Using GPAW with PBE0@PBE, the ionisation energy, band gap and electron affinity of 17 films that contain phosphorus were calculated, and they are listed in the following table. All structures used here had first been relaxed with r2SCAN.

```
crystal	crystal structure	film	ionisation energy (eV)	band gap (eV)	electron affinity (eV)
CaCd2P2(11-20)	P-3m1	6.5 Å	5.18	1.7	3.434
Al2BAsP2(100)	Imm2	9.2 Å	6.31	2.3	3.974
Ag3PS4(100)	Pmn2_1	11.3 Å	6.80	3.6	3.162
Al4SbAs2P(11-20)	P3m1	6.1 Å	5.93	2.0	3.904
Mg4PBr5(10-10)	P-62m	13.6 Å	6.60	3.9	2.669
BPS4(100)	I-4	10.6 Å	6.50	3.9	2.626
HgP4(010)	P2_1/c	13.0 Å	5.54	1.7	3.808
AlIn2AsP2(010)	Cm	6.2 Å	6.06	2.0	4.103
GaInP2(11-20)	R3m	4.0 Å	6.32	3.3	3.009
AlGaIn2P4(010)	Cm	4.0 Å	6.40	3.4	3.046
BaCd2P2(10-11)	P-3m1	3.4 Å	4.58	2.4	2.146
Al2InBP4(11-20)	P3m1	7.5 Å	6.03	2.7	3.305
K4HgP2(11-20)	R-3m	5.6 Å	2.94	1.8	1.167
Ba2TlPCl2(11-20)	P-6m2	6.6 Å	3.41	1.5	1.915
Mg3P2(111)	Pn-3m	7.0 Å	4.99	2.8	2.197
Sr3P4(010)	Fdd2	8.6 Å	3.87	2.4	1.509
P3N5(100)	Imm2	5.2 Å	7.97	3.9	4.105
```

Among these crystals, the ionisation energy is highest for P3N5(100) (7.97 eV) and lowest for K4HgP2(11-20) (2.94 eV). As a tendency, the band gap increases with the ionisation energy, so crystals with a higher ionisation energy mostly show a larger band gap.

The tendency does not hold for AlIn2AsP2(010) and Mg3P2(111). Although the ionisation energy of AlIn2AsP2(010) is higher (6.06 eV against 4.99 eV), its band gap is smaller (2.0 eV against 2.8 eV). With an ionisation energy of 6.31 eV, Al2BAsP2(100) is very close to GaInP2(11-20) (6.32 eV), but its band gap of 2.3 eV differs clearly from the 3.3 eV of GaInP2(11-20).